**Outward shift of the neighbours, maximum atomic spin moment and maximum shift of a host atom of point defects in crystals that contain sulfur**

The outward shift of the neighbours, maximum atomic spin moment and maximum shift of a host atom shown here were obtained from PBE+D3(BJ) calculations in GPAW for 6 point defects in crystals that contain sulfur.

<table>
<tr><th>crystal</th><th>crystal structure</th><th>defect</th><th>mean outward shift of neighbours (Å)</th><th>max. spin moment of an atom (μB)</th><th>max. shift of a host atom (Å)</th></tr>
<tr><td>VMoSe2S2</td><td>P3m1</td><td>S-on-Se antisite (next to 3 Mo), cell of 24 atoms</td><td>−0.02</td><td>0.74</td><td>0.02</td></tr>
<tr><td>VMoTe3S</td><td>P3m1</td><td>Mo-on-V antisite, cell of 24 atoms</td><td>0.04</td><td>0.42</td><td>0.04</td></tr>
<tr><td>VMoS4</td><td>P-6m2</td><td>S-on-Mo antisite, cell of 24 atoms</td><td>0.03</td><td>0.68</td><td>0.05</td></tr>
<tr><td>VMoSeS3</td><td>P3m1</td><td>V vacancy, cell of 23 atoms</td><td>0.08</td><td>0.00</td><td>0.11</td></tr>
<tr><td>TiSnSeS3</td><td>P3m1</td><td>S vacancy (site 3 of 3), cell of 23 atoms</td><td>0.28</td><td>0.43</td><td>0.29</td></tr>
<tr><td>TaFeS4</td><td>P-6m2</td><td>Fe vacancy, cell of 23 atoms</td><td>−0.22</td><td>0.00</td><td>0.32</td></tr>
</table>

When the crystals were compared, those with a larger maximum shift of a host atom mostly had a smaller maximum atomic spin moment. This did not hold for the S-on-Mo antisite in VMoS4 and the Mo-on-V antisite in VMoTe3S. The maximum shift of a host atom of the S-on-Mo antisite in VMoS4 was larger, 0.05 Å against 0.04 Å, yet its maximum atomic spin moment was larger, 0.68 μB against 0.42 μB.